**Volume per atom, density and band gap in a set of crystals that contain zinc**

To get a feel for how such data can be read, we start from a table of 19 crystals that contain zinc. Their volume per atom, density and band gap were calculated with WC in SIESTA. The values of mean atomic mass are not outcomes of the calculations but follow from the formula of each crystal. As a rule, band gaps from WC come out smaller than measured values.

```
crystal,structure,volume per atom (Å³),density (g/cm³),band gap (eV),mean atomic mass (u)
KMg2Zn2AsO3,Amm2,16.87,3.73,0.65,38
Zn2SiSnN4,Pc,11.92,5.81,1.35,42
Zn4CdCoO6,R3,12.26,5.97,0.00,44
ZnCdSnO4,Imma,12.98,6.59,0.31,51
ZnCdO2,P3m1,14.00,6.22,0.00,52
Zn2Si,antifluorite,16.44,5.35,0.00,53
ZnSnN2,Pna2_1,13.64,6.45,0.22,53
TiZn,CsCl type,14.77,6.37,0.00,57
ZnGaTlO4,R3m,12.40,7.72,0.38,58
Zn3Cd2S5,R3m,21.21,4.55,1.52,58
BaZnO2,Cmcm,15.28,6.38,2.29,59
CaZn2Cu3,Cmmm,15.36,6.51,0.00,60
Mg3ZnTe4,P-43m,32.08,4.20,2.06,81
Zn3Hg3SeS5,P3m1,23.28,6.17,0.00,86
Zn3BiP,Pmm2,21.73,6.66,0.00,87
Zn3Sb2,Pn-3m,24.70,5.91,0.00,88
ZnCd5Se6,R3,27.43,5.55,0.72,92
ZnPbSeS,P3m1,28.12,5.66,0.72,96
Zn3Pb3Se4S2,P4mm,23.50,7.05,0.00,100
```

If we sort the table by volume per atom, Mg3ZnTe4 comes out on top with 32.08 Å³, and Zn2SiSnN4 sits at the bottom with 11.92 Å³. As a rule of thumb for this table, a higher mean atomic mass mostly comes with a larger volume per atom, even if not every pair of crystals follows it. Not every pair follows the trend, however. ZnGaTlO4 has a higher mean atomic mass than KMg2Zn2AsO3, with 58 u compared with 38 u, but its volume per atom of 12.40 Å³ is smaller than the 16.87 Å³ of KMg2Zn2AsO3. The mean volume per atom is 25.58 Å³ for the 4 crystals that contain selenium and 17.04 Å³ for the crystals that remain.